Electron affinity, ionisation energy and minimum direct gap of films with (100) faces

Each row gives electron affinity, ionisation energy and minimum direct gap for one of 8 films with (100) faces. The numbers were calculated with LDA, using SIESTA 5.4.2. The crystal structures were relaxed beforehand with PBE.

```
crystal,crystal structure,film,electron affinity (eV),ionisation energy (eV),minimum direct gap (eV)
AlGa2Sb3(100),Imm2,8.8 Å,4.01,4.7,0.84
AlGaO3(100),C2/m,5.9 Å,4.41,7.2,2.82
YSc4N5(100),C2/m,18.8 Å,3.61,3.8,0.27
ZnHg2Te2Se(100),I-4m2,6.7 Å,4.33,5.3,1.01
Ge4Se5S3(100),C2,15.3 Å,4.53,5.8,1.30
Si2Sn(100),I-4m2,"4.1 Å, H-capped",3.63,4.9,1.30
SiGe5(100),I-4m2,"4.0 Å, H-capped",3.23,5.0,1.80
YClO(100),P4/nmm,3.9 Å,2.34,7.4,5.11
```

A higher ionisation energy mostly goes with a larger minimum direct gap here. Compare ZnHg2Te2Se(100) (ionisation energy 5.3 eV, minimum direct gap 1.01 eV) with Si2Sn(100) (ionisation energy 4.9 eV, minimum direct gap 1.30 eV). Here the crystal with the higher ionisation energy has the smaller minimum direct gap.